## Results for crystals that contain copper: longitudinal speed of sound and Poisson's ratio

In this round I calculated longitudinal speed of sound and Poisson's ratio for 9 crystals that contain copper using VASP with PBE, and I list the values here. The mean atomic mass in the table is not a calculated result. It follows directly from the formula of each crystal.

```
crystal             longitudinal speed of sound (km/s)  mean atomic mass (u)  Poisson's ratio
Cu4Br3Cl (Pm-3m)                                   3.4                    66           0.4157
CuCl (zinc blende)                                 3.9                    49           0.3994
ZnCuO2 (P-4m2)                                     5.5                    40           0.3967
Cu3Au (Cu3Au type)                                 4.1                    97           0.3525
AlIn2Cu3O6 (C2/m)                                  5.8                    45           0.3504
BaCu2Se2 (I4/mmm)                                  3.6                    84           0.3408
AlCuNCl (P3m1)                                     6.3                    35           0.3363
Sc2InCuO4 (P-6m2)                                  6.2                    42           0.3135
NaCuO (P4/mmm)                                     5.2                    34           0.2557
```

Broadly, a crystal with a higher mean atomic mass has a lower longitudinal speed of sound in these results. I note an exception in Sc2InCuO4 compared with NaCuO: its mean atomic mass is higher (42 u versus 34 u), while its longitudinal speed of sound is higher (6.2 km/s versus 5.2 km/s). The longitudinal speed of sound ranges from 3.4 km/s for Cu4Br3Cl to 6.3 km/s for AlCuNCl.